## Films with (110) faces and their calculated minimum direct gap, ionisation energy and electron affinity

Calculations with r2SCAN in VASP give the minimum direct gap, ionisation energy and electron affinity listed below for 12 films with (110) faces. The crystal structures had been relaxed with PBEsol before these calculations.

```
crystal            crystal structure                     film  minimum direct gap (eV)  ionisation energy (eV)  electron affinity (eV)
GeSnTe2(110)                  P4/mmm                    6.1 Å                    0.476                   3.915                   3.567
C(110)                       diamond          6.3 Å, H-capped                    2.689                   3.353                   0.664
NaBr(110)                  rock salt                   12.5 Å                    4.480                   6.264                   1.784
InP(110)                 zinc blende                   12.5 Å                    1.512                   5.425                   3.928
NbGaO4(110)                     C2/m                    3.6 Å                    4.057                   7.840                   3.871
SrO(110)                   rock salt                    7.2 Å                    2.329                   3.287                   0.971
SiGe(110)                zinc blende          7.8 Å, H-capped                    1.485                   4.743                   3.258
InSb(110)                          –  12 Å, Sb at the surface                    0.940                   4.726                   3.886
PtI2(110)                     P2_1/c                   10.3 Å                    0.686                   5.465                   4.779
CaTe(110)                  rock salt                   20.0 Å                    1.659                   4.480                   2.841
Ti3Sn3Te2S10(110)                  –   8 Å, Te at the surface                    0.268                   5.749                   5.484
ZnSnSb2(110)                       –   9 Å, Sb at the surface                    0.763                   4.680                   4.499
```

The electron affinity is largest for Ti3Sn3Te2S10(110), at 5.484 eV, and smallest for C(110), at 0.664 eV. On the whole, a larger minimum direct gap goes together with a smaller electron affinity in this table. An exception is found in InP(110) and GeSnTe2(110): although the minimum direct gap of InP(110) is larger (1.512 eV against 0.476 eV), its electron affinity is larger than that of GeSnTe2(110) (3.928 eV against 3.567 eV).